Listed below are the minimum optical phonon frequency, elastic constant C44, lattice parameter c and maximum zone-centre phonon frequency without LO shift of 7 crystals of space group P4/mmm that contain nickel. The numbers come from calculations with r2SCAN as the method and VASP as the code.

| crystal | min. optical phonon at Γ (cm⁻¹) | C44 (GPa) | c (Å) | max. phonon at Γ, no LO shift (cm⁻¹) |
|---|---|---|---|---|
| NiAu2Sn | 13 | 19.12 | 4.18 | 154.74 |
| NiPt2Sn | 75 | 78.57 | 3.91 | 194.57 |
| K2NiCl4 | 92 | 9.17 | 4.11 | 358.45 |
| NiPd2Sn | 108 | 78.46 | 3.90 | 216.93 |
| NiRu | 183 | 189.78 | 3.66 | 234.95 |
| NiPd | 187 | 119.08 | 3.56 | 249.10 |
| CoNi | 190 | 145.82 | 3.60 | 276.59 |

The elastic constant C44 spans from 9.17 GPa for K2NiCl4 to 189.78 GPa for NiRu. As a rule, where the lattice parameter c is larger, the elastic constant C44 is lower. The lattice parameter c of NiRu is larger than that of NiPd, 3.66 Å compared with 3.56 Å, and still its elastic constant C44 is higher: 189.78 GPa for NiRu, 119.08 GPa for NiPd.